## Electron affinity, ionisation energy and minimum direct gap of films with (11-20) faces, calculated values

Using VASP at the LAK level, I obtained the electron affinity, ionisation energy and minimum direct gap of 12 films with (11-20) faces, as listed below. I did not relax the structures again, as this had been done beforehand with PBE.

```
crystal	crystal structure	film	electron affinity (eV)	ionisation energy (eV)	minimum direct gap (eV)
InN(11-20)	wurtzite	7.1 Å	4.819	5.58	0.9
In2PN(11-20)	P3m1	7.8 Å	4.580	5.55	1.0
BP(11-20)	wurtzite	14.4 Å	4.353	5.49	1.7
B2SbAs(11-20)	P3m1	7.1 Å	4.129	5.15	1.4
Al2SbP(11-20)	R3m	8.3 Å	3.979	5.33	1.7
GaInSbAs(11-20)	R3m	8.8 Å	3.797	4.97	1.2
LaBiS3(11-20)	P3m1	4.6 Å	3.789	5.76	2.0
MgCdSeS(11-20)	R3m	8.4 Å	3.744	6.57	2.8
GaInSb2(11-20)	P3m1	9.1 Å	3.733	4.91	1.3
GaAlP2(11-20)	P3m1	3.9 Å	3.636	6.19	2.7
Al2GaSb2As(11-20)	P3m1	4.3 Å	3.528	5.35	1.9
Si(11-20)	R-3	7.1 Å, H-capped	3.227	5.12	2.1
```

In most cases, the crystal with the larger minimum direct gap has the smaller electron affinity. The tendency does not hold for BP(11-20) and GaInSbAs(11-20): although the minimum direct gap of BP(11-20) (1.7 eV) is larger than that of GaInSbAs(11-20) (1.2 eV), the electron affinity of BP(11-20) (4.353 eV) is larger than that of GaInSbAs(11-20) (3.797 eV).